## Crystals that contain selenium: calculated effective hole mass and formation energy

Listed are 8 crystals that contain selenium with their effective hole mass and formation energy, as calculated by PBEsol in ABINIT 10.8.3.

| crystal | hole mass (mₑ) | formation energy (eV/atom) |
|---|---|---|
| Zn2Pb2TeSe2S (P3m1) | 0.504 | −0.38 |
| Cd3PbSeS3 (P3m1) | 0.404 | −0.52 |
| BeCd3SeS3 (P3m1) | 0.395 | −0.59 |
| BeCdSeS (R3m) | 0.330 | −0.59 |
| MgZn8CdSe10 (Pm) | 0.261 | −0.70 |
| MgZn3Se4 (Cm) | 0.307 | −0.79 |
| TiSnSe4O12 (P-1) | 2.338 | −1.33 |
| Ba2SeSO6 (Pm) | 2.664 | −2.12 |

A clear connection between the formation energy and the effective hole mass is not apparent in these data. Among the 4 crystals that contain cadmium, the formation energy averages −0.60 eV/atom, against −1.16 eV/atom among the others. Of the crystals listed, Zn2Pb2TeSe2S has the highest formation energy, at −0.38 eV/atom, and Ba2SeSO6 the lowest, at −2.12 eV/atom.